The table lists change in volume per atom, substitution energy and distance to the site's neighbours for 12 point defects in crystals that contain aluminium, calculated with MACE-MPA-0 in MACE 0.3.16.

| crystal | crystal structure | defect | change in volume (%) | substitution energy (eV) | mean distance to neighbours (Å) |
|---|---|---|---|---|---|
| Al2SiO5 | P-1 | Zn-doped, cell of 32 atoms | 2.375 | 5.45 | 2.08 |
| Ti3AlC2 | P6_3/mmc | Zr-doped, cell of 48 atoms | 1.075 | 0.49 | 2.21 |
| YSc3AlN5 | Cm | C-doped, cell of 30 atoms | 0.742 | 3.52 | 2.33 |
| Al5Ga3P8 | P3m1 | Si-doped, cell of 32 atoms | 0.985 | 1.69 | 2.39 |
| Sc4AlInN6 | C2 | Si-doped, cell of 48 atoms | 3.586 | 5.58 | 2.47 |
| AlAs | zinc blende | Li-doped, cell of 32 atoms | 1.917 | 1.23 | 2.49 |
| Al2CoRh | P4/mmm | Mn-doped, cell of 32 atoms | −0.372 | 1.72 | 2.53 |
| Al2NiCu | P2/m | Si-doped, cell of 32 atoms | −0.519 | 0.21 | 2.62 |
| AlPd | CsCl type | Ga-doped, cell of 32 atoms | 0.203 | 0.60 | 2.67 |
| Al6NiPt3 | P3m1 | Pd-doped, cell of 30 atoms | −0.074 | 0.58 | 2.71 |
| AlCu | C2/m | In-doped, cell of 30 atoms | 2.001 | 0.96 | 2.80 |
| Mg2Al5 | I4/mmm | Ag-doped, cell of 35 atoms | −0.880 | −0.18 | 2.95 |

The substitution energy is highest for Si-doped Sc4AlInN6, at 5.58 eV, and lowest for Ag-doped Mg2Al5, at −0.18 eV. Crystals with a higher substitution energy mostly have a larger change in volume per atom as well. Mn-doped Al2CoRh and Zr-doped Ti3AlC2 break the pattern. The substitution energy of Mn-doped Al2CoRh is higher (1.72 eV against 0.49 eV), but its change in volume per atom is smaller (−0.372 % against 1.075 %). C-doped YSc3AlN5 likewise runs against the trend. Its substitution energy of 3.52 eV is higher than the 0.96 eV of In-doped AlCu, while its change in volume per atom of 0.742 % is smaller than the 2.001 % of In-doped AlCu.